# Table of band gaps for crystals of two elements

For 14 crystals of two elements, the band gaps were calculated with G0W0@PBE, using ABINIT, and are collected in the following table. Structural relaxation had been carried out beforehand with r2SCAN+D3(BJ). The mean atomic mass is not a result of the calculations but follows directly from the formula.

```
crystal	structure	mean atomic mass (u)	band gap (eV)
BeCl2	CdI2 type	26.64	8.197
HgTe	P3_221	164.09	0.945
HgBr2	Cmc2_1	120.13	3.647
BaS2	Cmmm	67.15	2.330
ZrSe2	CdI2 type	83.06	0.881
Li2S	rutile	15.31	4.285
H2S	P4_2nm	11.36	6.895
HgS	P3_221	116.33	2.249
WS2	P6_3/mmc	82.65	1.506
SnS2	P6_3mc	60.94	2.152
HBr	Cmc2_1	40.46	7.166
HgBr2	P4_2/nmc	120.13	2.381
HgSe	P3_221	139.78	1.404
SnF4	I4/mmm	38.94	6.718
```

The largest band gap in the table is found for BeCl2 (8.197 eV), and the smallest for ZrSe2 (0.881 eV). A tendency can be seen for the mean atomic mass to be lower where the band gap is larger. This does not hold for HgBr2 (Cmc2_1) and SnS2. The band gap of HgBr2 (Cmc2_1) is larger (3.647 eV against 2.152 eV), but its mean atomic mass is higher, at 120.13 u against 60.94 u. Another case of this kind is given by HgBr2 (P4_2/nmc) and WS2. The band gap of HgBr2 (P4_2/nmc) is larger, at 2.381 eV against 1.506 eV, but the mean atomic mass of HgBr2 (P4_2/nmc) is higher, with 120.13 u compared with 82.65 u for WS2. When one element is exchanged for heavier members of the same group, as in HgS 2.249 eV, HgSe 1.404 eV, HgTe 0.945 eV, the band gap falls at each step. Averaged over the 5 crystals that contain mercury, the band gap comes to 2.125 eV. The other crystals give a mean of 4.459 eV.